MACE 0.3.16 calculations with MACE-MPA-0 supplied the shear modulus, longitudinal speed of sound and volume per atom of the 13 crystals that contain tantalum tabulated below.

| crystal | structure | shear modulus (GPa) | longitudinal speed of sound (km/s) | volume per atom (Å³) |
|---|---|---|---|---|
| TaAu3Te2S2 | Cmm2 | 9.65 | 2.0 | 28.4 |
| Ta5Nb | R-3m | 66.42 | 4.6 | 18.8 |
| Ta2Nb3As5 | C2/m | 48.85 | 4.7 | 18.6 |
| K2TaVO6 | Amm2 | 48.29 | 5.4 | 12.9 |
| TaNbSb2O10 | P1 | 73.80 | 5.8 | 12.3 |
| Ta3NbC2 | P2_1/m | 122.21 | 5.8 | 13.9 |
| BaCaTa2O6 | Fm-3m | 67.83 | 5.9 | 13.5 |
| Ta2NbCo12W | I4/mmm | 124.46 | 5.9 | 12.1 |
| TaCrAlC | P6_3mc | 116.53 | 6.3 | 13.0 |
| TaNb3Ga4O16 | C2 | 67.18 | 6.6 | 11.1 |
| TaNb3O8 | Pmmm | 71.90 | 7.0 | 12.2 |
| TaMo2N3 | R32 | 165.73 | 7.5 | 10.3 |
| TaMo2N3 | P-62m | 170.31 | 7.5 | 10.3 |

The longitudinal speed of sound and the volume per atom mostly move in opposite directions in this table. Against the trend, BaCaTa2O6 combines a higher longitudinal speed of sound than K2TaVO6 (5.9 km/s versus 5.4 km/s) with a larger volume per atom (13.5 Å³ versus 12.9 Å³).